**The density, formation energy and mean nearest-neighbour distance of crystals of space group P3m1**

In the following table you will find 12 crystals of space group P3m1 together with their density, formation energy and mean nearest-neighbour distance. All of these numbers were calculated with r2SCAN+rVV10 in VASP.

| crystal | density (g/cm³) | formation energy (eV/atom) | mean nearest-neighbour distance (Å) |
|---|---|---|---|
| Ga3B5P2N6 | 3.20 | 0.062 | 1.73 |
| GaB5PN5 | 3.36 | -0.420 | 1.63 |
| Al2GaSbP2 | 3.70 | -0.414 | 2.41 |
| GaB5SbN5 | 4.34 | -0.171 | 1.73 |
| SiGe8C7 | 5.28 | 0.795 | 1.89 |
| AlGa2SbN2 | 5.41 | -0.536 | 2.07 |
| GaIn7TeSe7 | 5.45 | -0.605 | 2.64 |
| ScGaGe2Te5 | 6.00 | -0.449 | 2.85 |
| GaInN2 | 6.58 | -0.376 | 1.99 |
| Ga2GeBi2Te7 | 6.96 | -0.176 | 2.92 |
| Hf2TaSe4S2 | 7.30 | -1.414 | 2.59 |
| WMoSe4 | 8.07 | -0.416 | 2.55 |

Crystals with a larger mean nearest-neighbour distance mostly have a higher density as well. ScGaGe2Te5 and WMoSe4 go against this: with 2.85 Å against 2.55 Å, ScGaGe2Te5 has the larger mean nearest-neighbour distance, while its density (6.00 g/cm³) is lower than that of WMoSe4 (8.07 g/cm³). Of all the crystals here, WMoSe4 has the highest density (8.07 g/cm³), while Ga3B5P2N6 has the lowest (3.20 g/cm³). The 3 crystals that contain phosphorus have a mean density of 3.42 g/cm³, the others one of 6.15 g/cm³.

Not all of these crystals are known to be makeable, and calculations of this kind cannot settle that. Some exist only on paper.